Poisson's ratio, formation energy, maximum zone-centre phonon frequency without LO shift and bulk modulus, computed for crystals that contain oxygen

Listed are 12 crystals that contain oxygen. For each, Poisson's ratio, formation energy, maximum zone-centre phonon frequency without LO shift and bulk modulus were calculated with SevenNet-0, using SevenNet.

| crystal | structure | Poisson's ratio | formation energy (eV/atom) | max. phonon at Γ, no LO shift (cm⁻¹) | bulk modulus (GPa) |
|---|---|---|---|---|---|
| SrTi2PbO6 | Pmm2 | 0.22 | -2.772 | 757.0 | 55 |
| LuTaO4 | P2_1/c | 0.22 | -3.318 | 827.6 | 78 |
| ScTaO4 | Pc | 0.27 | -3.195 | 771.0 | 139 |
| MgZnAl4O8 | F-43m | 0.29 | -2.839 | 729.4 | 181 |
| HfTiSO | P3m1 | 0.30 | -1.727 | 386.9 | 100 |
| Pb2OF5 | C2/m | 0.31 | -1.808 | 596.8 | 36 |
| Zr2CO | P6_3/mmc | 0.33 | -1.708 | 530.5 | 195 |
| Na2ZnGeO4 | C222_1 | 0.34 | -1.753 | 736.2 | 64 |
| RbHgCO3F | P-6m2 | 0.36 | -1.485 | 1388.1 | 49 |
| EuNb2O6 | P4/mmm | 0.37 | -2.783 | 722.6 | 173 |
| Cd4HgO5 | I4/m | 0.37 | -0.871 | 341.7 | 128 |
| In2Cd3GeO8 | Cm | 0.39 | -1.360 | 685.2 | 110 |

- In most cases, the higher the formation energy, the higher the Poisson's ratio.
- HfTiSO and EuNb2O6 do not follow this tendency. The formation energy of HfTiSO is higher (-1.727 eV/atom vs. -2.783 eV/atom), yet its Poisson's ratio is lower than that of EuNb2O6 (0.30 vs. 0.37).
- Likewise, SrTi2PbO6 (formation energy -2.772 eV/atom, Poisson's ratio 0.22) and MgZnAl4O8 (formation energy -2.839 eV/atom, Poisson's ratio 0.29) do not follow the tendency: SrTi2PbO6 has the higher formation energy, but its Poisson's ratio is lower.
- Similar formation energy does not imply similar Poisson's ratio: SrTi2PbO6 has -2.772 eV/atom and 0.22, EuNb2O6 has -2.783 eV/atom and 0.37.